**Germanium vacancies, defect formation energy and maximum gap near the Fermi level**

The table lists defect formation energy and maximum gap near the Fermi level for 10 germanium vacancies, all calculated with r2SCAN in GPAW.

| crystal | crystal structure | defect | defect formation energy (eV) | max. gap near the Fermi level (eV) |
|---|---|---|---|---|
| Si3Ge3N8 | P-6 | Ge vacancy, cell of 27 atoms | 9.162 | 1.96 |
| GeS | – | Ge vacancy, sheet, cell of 31 atoms | 1.386 | 1.93 |
| Ge4Se7S | C2 | Ge vacancy (next to 4 Se), cell of 35 atoms | 2.744 | 1.76 |
| SiGe2SnO8 | Imm2 | Ge vacancy (site 2 of 2), cell of 35 atoms | 11.678 | 1.75 |
| Ge2SiN4 | I-42d | Ge vacancy, cell of 27 atoms | 8.143 | 1.54 |
| GeSnO4 | P2/c | Ge vacancy, cell of 23 atoms | 12.079 | 1.19 |
| SiGe5N8 | I-4 | Ge vacancy (site 1 of 2), cell of 27 atoms | 8.085 | 1.19 |
| Ge5SnN8 | Pm | Ge vacancy (site 4 of 5), cell of 27 atoms | 8.972 | 0.44 |
| Ge4Te3S | Pm | Ge vacancy (next to 1 S and 5 Te), cell of 31 atoms | 0.383 | 0.31 |
| SiGe3 | C2/m | Ge vacancy (next to 2 Ge and 2 Si), cell of 31 atoms | 3.500 | 0.23 |

No clear trend links the defect formation energy to the maximum gap near the Fermi level here. The Ge vacancy in GeSnO4 has the highest defect formation energy, at 12.079 eV. The Ge vacancy in Ge4Te3S has the lowest, at 0.383 eV.

Each defect is neutral, and its energy assumes atoms are exchanged with the pure elements.